The table lists the density, formation energy and volume per atom of 9 crystals that contain nickel, calculated with PBEsol in the unnamed code. The mean atomic mass is not a calculated result. It follows from the formula.

| crystal | mean atomic mass (u) | density (g/cm³) | formation energy (eV/atom) | volume per atom (Å³) |
|---|---|---|---|---|
| NiC (Cmcm) | 35.4 | 7.373 | 0.550 | 7.96 |
| FeCoNi (I4mm) | 57.8 | 9.003 | 0.007 | 10.66 |
| Mn2Fe3Ni7 (Fmmm) | 57.4 | 8.785 | −0.007 | 10.84 |
| Al3NiRu2 (Cmmm) | 57.0 | 7.435 | −0.713 | 12.72 |
| NiCu2Sb (Heusler) | 76.9 | 9.332 | 0.136 | 13.68 |
| NiIr11 (P-6m2) | 181.1 | 21.716 | 0.078 | 13.85 |
| NiPtSiGe (Pmn2_1) | 88.6 | 10.433 | −0.543 | 14.11 |
| Hf6CoNi3Si6 (Cm) | 92.2 | 10.309 | −0.935 | 14.84 |
| Cd3Ni3S4 (Pm) | 64.2 | 5.545 | −0.348 | 19.21 |

- Where the volume per atom is larger, the mean atomic mass tends to be higher as well.
- An exception: Cd3Ni3S4 has a larger volume per atom than NiIr11 (19.21 Å³ against 13.85 Å³), and still its mean atomic mass of 64.2 u is lower than that of NiIr11, 181.1 u.
- The tendency fails for Al3NiRu2 and FeCoNi too. With 12.72 Å³ against 10.66 Å³, the volume per atom of Al3NiRu2 is larger, yet its mean atomic mass, 57.0 u, is lower than the 57.8 u found for FeCoNi.